I calculated the ionisation energy and minimum direct gap of 11 sheets that contain antimony with LDA. The program used was VASP 6.6.1. The results are collected in the table. A relaxation with PBEsol was done first. The calculations here use the resulting structures.

```json
[
  {"crystal": "ZnBiSbTe4", "ionisation energy (eV)": 4.968, "minimum direct gap (eV)": 0.8},
  {"crystal": "CuSbBr4", "ionisation energy (eV)": 5.097, "minimum direct gap (eV)": 0.6},
  {"crystal": "CdBiSbTe4", "ionisation energy (eV)": 5.196, "minimum direct gap (eV)": 0.8},
  {"crystal": "BiSbTe2Se", "ionisation energy (eV)": 5.312, "minimum direct gap (eV)": 0.9},
  {"crystal": "BiSbTe3", "ionisation energy (eV)": 5.324, "minimum direct gap (eV)": 1.0},
  {"crystal": "BiSbSe3", "ionisation energy (eV)": 5.759, "minimum direct gap (eV)": 1.0},
  {"crystal": "RhSbS4", "ionisation energy (eV)": 5.909, "minimum direct gap (eV)": 0.5},
  {"crystal": "BiSbS3", "ionisation energy (eV)": 6.079, "minimum direct gap (eV)": 1.2},
  {"crystal": "AgSbBr4", "ionisation energy (eV)": 6.107, "minimum direct gap (eV)": 1.3},
  {"crystal": "LiSbBr4", "ionisation energy (eV)": 6.769, "minimum direct gap (eV)": 2.1},
  {"crystal": "NaSbBr4", "ionisation energy (eV)": 6.892, "minimum direct gap (eV)": 2.1}
]
```

Most crystals with a larger minimum direct gap also show a higher ionisation energy. This does not have to hold for every pair. The trend does not hold for BiSbTe2Se and RhSbS4. BiSbTe2Se has a minimum direct gap of 0.9 eV, while RhSbS4 has 0.5 eV. However, BiSbTe2Se has an ionisation energy of 5.312 eV, which is lower than the 5.909 eV of RhSbS4. The table spans values of the ionisation energy from 4.968 eV to 6.892 eV. The top value is found for NaSbBr4. The bottom value is found for ZnBiSbTe4.